Crystals of space group C2/m: Young's modulus, transverse speed of sound, Poisson's ratio and longitudinal speed of sound

The values in the table are not measured but calculated: Young's modulus, transverse speed of sound, Poisson's ratio and longitudinal speed of sound for 11 crystals of space group C2/m, obtained with MACE-MPA-0 in MACE 0.3.16.

```
crystal      Young's modulus (GPa)  transverse speed of sound (km/s)  Poisson's ratio  longitudinal speed of sound (km/s)
Fe3NiAg2Pt6                 198.43                             2.223           0.3314                                 4.4
Hf2In2O7                     76.27                             2.026           0.3748                                 4.5
TaNb4As5                    125.25                             2.350           0.3439                                 4.8
Li3GaIn2O6                  128.69                             3.059           0.2715                                 5.5
Ca2LaTaO6                   133.71                             2.995           0.3248                                 5.9
ZnGeO3                      125.41                             2.887           0.3467                                 6.0
Ir6Ru                       601.85                             3.380           0.2670                                 6.0
Sr2NbRuO6                   127.23                             2.811           0.3613                                 6.0
ZrHf2SnO8                   255.05                             3.338           0.3231                                 6.5
Mo6C5                       278.80                             3.548           0.3208                                 6.9
Sc5Ga2N7                    294.36                             4.850           0.2511                                 8.4
```

The Young's modulus ranges from 76.27 GPa for Hf2In2O7 up to 601.85 GPa for Ir6Ru. Crystals with a higher Poisson's ratio mostly have a lower Young's modulus. Not every pair follows this. Although Fe3NiAg2Pt6 has a higher Poisson's ratio than Li3GaIn2O6 (0.3314 against 0.2715), its Young's modulus is higher (198.43 GPa against 128.69 GPa). A mean Young's modulus of 141.06 GPa is found for the 6 crystals that contain oxygen, and one of 299.74 GPa for the rest. Look at Li3GaIn2O6 (Poisson's ratio 0.2715, Young's modulus 128.69 GPa) and Ir6Ru (Poisson's ratio 0.2670, Young's modulus 601.85 GPa): close in the one, clearly apart in the other.